This table collects calculated values of volume per atom and density for 12 crystals of space group R3. The calculations used PET-OMat-S as implemented in UPET. No calculation enters the mean atomic mass. It is derived from the formula of each crystal.

| crystal | mean atomic mass (u) | volume per atom (Å³) | density (g/cm³) |
|---|---|---|---|
| WMoN2 | 77 | 10.115 | 12.6 |
| NbV3W2C3 | 72 | 12.052 | 9.9 |
| Lu2YScO6 | 58 | 14.240 | 6.8 |
| TaCr3Si4 | 56 | 13.207 | 7.1 |
| LaY3O6 | 50 | 15.408 | 5.4 |
| Cd2SiSnO6 | 47 | 12.138 | 6.4 |
| ScGaIn2O6 | 44 | 12.058 | 6.1 |
| NbMn2AlS6 | 42 | 18.197 | 3.9 |
| Mn3CoSi4 | 42 | 11.372 | 6.1 |
| ZnCdSiGeO6 | 37 | 10.691 | 5.8 |
| ScAlFe2O6 | 28 | 10.444 | 4.4 |
| Al5GaN6 | 24 | 10.816 | 3.7 |

Among these crystals, WMoN2 reaches the highest density. The crystal with the lowest density is Al5GaN6. Where the mean atomic mass is higher, the density is usually higher too. One exception is LaY3O6. Its mean atomic mass of 50 u exceeds the 42 u of Mn3CoSi4, but its density (5.4 g/cm³) is lower than that of Mn3CoSi4 (6.1 g/cm³). The lower density of LaY3O6 compared with Mn3CoSi4 comes from the room its atoms occupy. Its volume per atom is 15.408 Å³, against 11.372 Å³ for Mn3CoSi4. This outweighs the heavier atoms of LaY3O6. For the 3 crystals that contain aluminium, the mean density is 4.0 g/cm³. It is 7.4 g/cm³ for all other crystals.

These calculations say nothing about whether every crystal listed can be made. A few exist only on paper.